### Lattice parameter a and Poisson's ratio of crystals with the fcc structure

This table holds 6 crystals with the fcc structure. For each one it gives the lattice parameter a and Poisson's ratio, as calculated with WC in SIESTA.

| crystal | a (Å) | Poisson's ratio |
|---|---|---|
| Pd | 3.88 | 0.378 |
| Co | 3.47 | 0.306 |
| Cu | 3.55 | 0.357 |
| Ti | 4.06 | 0.388 |
| Ag | 4.07 | 0.366 |
| Au | 4.11 | 0.427 |

In most cases, a crystal with a higher Poisson's ratio also has a larger lattice parameter a. This is a tendency, not a law. Ag and Pd are a counterexample. With 0.378 against 0.366, Pd has the higher Poisson's ratio. But its lattice parameter a is smaller: 3.88 Å, against 4.07 Å for Ag. Of all crystals here, Au has the highest Poisson's ratio. Its value is 0.427. The lowest Poisson's ratio belongs to Co, with 0.306.